### Crystals of three elements: minimum direct gaps

This table lists the minimum direct gaps of 14 crystals of three elements, as calculated with MN15-L in VASP. r2SCAN was used beforehand to relax the crystal structures. The mean atomic mass is not a calculated result but follows from the formula.

| crystal | mean atomic mass (u) | minimum direct gap (eV) |
|---|---|---|
| HgZnTe2 (P3m1) | 130 | 0.44 |
| MgHgTe2 (P3m1) | 120 | 0.61 |
| BaPdS3 (P6_3/mmc) | 68 | 0.73 |
| In3AsP2 (I-4m2) | 80 | 0.88 |
| BaPtS3 (P6_3/mmc) | 86 | 1.39 |
| Ba2Bi2O5 (P2_1/c) | 86 | 2.36 |
| ZnGeO3 (R-3) | 37 | 3.55 |
| CdSO4 (Cmcm) | 35 | 4.46 |
| LiNbO3 (R-3) | 30 | 4.65 |
| NaNbO3 (R-3) | 33 | 4.80 |
| ZrHfO4 (Pc) | 56 | 5.01 |
| Zr3HfO8 (I-42m) | 48 | 5.04 |
| ScAlO3 (R-3c) | 24 | 5.18 |
| MgSO4 (Cmcm) | 20 | 6.87 |

As a rule, a larger minimum direct gap goes with a lower mean atomic mass in this table, though not in every case. ZrHfO4 and CdSO4 go against this tendency. The minimum direct gap of ZrHfO4 is larger (5.01 eV against 4.46 eV), but its mean atomic mass is higher (56 u against 35 u). Another such case involves Zr3HfO8 and LiNbO3. Although the minimum direct gap of Zr3HfO8 (5.04 eV) is larger than that of LiNbO3 (4.65 eV), the mean atomic mass of Zr3HfO8 is higher, at 48 u compared with 30 u. Averaged over the 9 crystals that contain oxygen, the minimum direct gap is 4.66 eV. For the rest it is 0.81 eV. Of all entries, MgSO4 has the largest minimum direct gap, at 6.87 eV, and HgZnTe2 the smallest, at 0.44 eV.